## Electron affinity, band gap and ionisation energy across films that contain silicon

Electron affinity, band gap and ionisation energy, calculated with PBEsol in CP2K 2026.2, for 9 films that contain silicon. Values are below. Relaxation was done separately, with r2SCAN.

| crystal | crystal structure | film | electron affinity (eV) | band gap (eV) | ionisation energy (eV) |
|---|---|---|---|---|---|
| SiGeO4(001) | P-42_1m | 5.6 Å | 5.338 | 2.89 | 8.23 |
| SiO2(001) | C2/c | 10.3 Å | 4.824 | 1.93 | 6.76 |
| Ge2SiN4(010) | P2_1/m | 7.6 Å | 4.923 | 0.95 | 5.87 |
| CuSi2N3(110) | Cmc2_1 | 4.7 Å | 2.812 | 2.71 | 5.53 |
| Si5Sn(11-20) | P3m1 | 8.0 Å, H-capped | 3.487 | 1.16 | 4.64 |
| SiSn(0001) | P-6m2 | 13.9 Å, H-capped | 4.059 | 0.28 | 4.34 |
| Si2GeSnC2(100) | I-4m2 | 3.5 Å | 3.716 | 0.43 | 4.14 |
| HfSiC2(11-20) | R3m | 9.9 Å | 2.952 | 0.80 | 3.75 |
| HfSi2C3(110) | Cmc2_1 | 9.9 Å | 2.939 | 0.71 | 3.65 |

Sorting by electron affinity roughly sorts by ionisation energy too. A larger electron affinity mostly goes with a higher ionisation energy. Compare Si2GeSnC2(100) and CuSi2N3(110). Si2GeSnC2(100) has the larger electron affinity, 3.716 eV against 2.812 eV. But its ionisation energy is lower, 4.14 eV against 5.53 eV. 3 crystals contain germanium. Their mean electron affinity is 4.659 eV. The others average 3.512 eV.